Calculated net spin moment per atom and density of states near the Fermi level for crystals that contain platinum

For this exercise we calculated the net spin moment per atom and density of states near the Fermi level of 10 crystals that contain platinum with AM05, using Quantum ESPRESSO, and collected the results in the table. Each crystal structure was first relaxed with PBEsol, and the calculations started from these geometries. The mean atomic mass in the table is not a result of the calculations. It follows from the formula alone.

| crystal | structure | mean atomic mass (u) | net moment per atom (μB) | DOS within 0.2 eV of the Fermi level (states/eV per atom) |
|---|---|---|---|---|
| Co3PdPt3 | R3 | 124.07 | 1.0 | 1.0 |
| Co3Cu3Pt2 | P4mm | 94.70 | 0.8 | 0.9 |
| FePt3 | Cu3Au type | 160.27 | 1.1 | 1.2 |
| CoPt | P4/mmm | 127.01 | 1.1 | 1.1 |
| FeCo2Pt | Pmmm | 92.20 | 1.5 | 1.1 |
| FePd2Pt | Pmmm | 115.94 | 1.0 | 1.0 |
| Mn3Ni2PtSb3 | P3m1 | 93.62 | 1.3 | 0.3 |
| Fe3PtB2 | Fmm2 | 64.04 | 1.0 | 0.6 |
| FeNiPt2 | P2/m | 126.17 | 1.1 | 0.9 |
| Fe2Ni3Pt3 | P-4m2 | 109.13 | 1.2 | 0.8 |

Sorting the crystals by net spin moment per atom does not bring any order into the mean atomic mass. The net spin moment per atom ranges from 0.8 μB for Co3Cu3Pt2 to 1.5 μB for FeCo2Pt.